This section records the mean nearest-neighbour distance and Young's modulus calculated for 11 crystals of two elements. All values came from PBEsol calculations carried out in CP2K.

| crystal | structure | mean nearest-neighbour distance (Å) | Young's modulus (GPa) |
|---|---|---|---|
| CeO2 | I4_1/amd | 2.2336 | 56 |
| In2Au | antifluorite | 2.8334 | 62 |
| ScN | zinc blende | 2.0983 | 121 |
| Al3Cu | C2/m | 2.6652 | 103 |
| GeSn | Pmma | 2.6380 | 62 |
| VB2 | P6/mmm | 1.9100 | 593 |
| GeC | zinc blende | 1.9972 | 338 |
| RhTe | wurtzite | 2.5546 | 21 |
| PtSb | NiAs type | 2.7715 | 103 |
| TaB2 | P6/mmm | 1.9942 | 527 |
| MgF2 | fluorite | 2.1423 | 97 |

A lower Young's modulus was usually found in the crystals whose mean nearest-neighbour distance was larger. One exception was PtSb, whose mean nearest-neighbour distance of 2.7715 Å was larger than the 2.2336 Å of CeO2, while its Young's modulus, 103 GPa, was higher than that of CeO2, 56 GPa.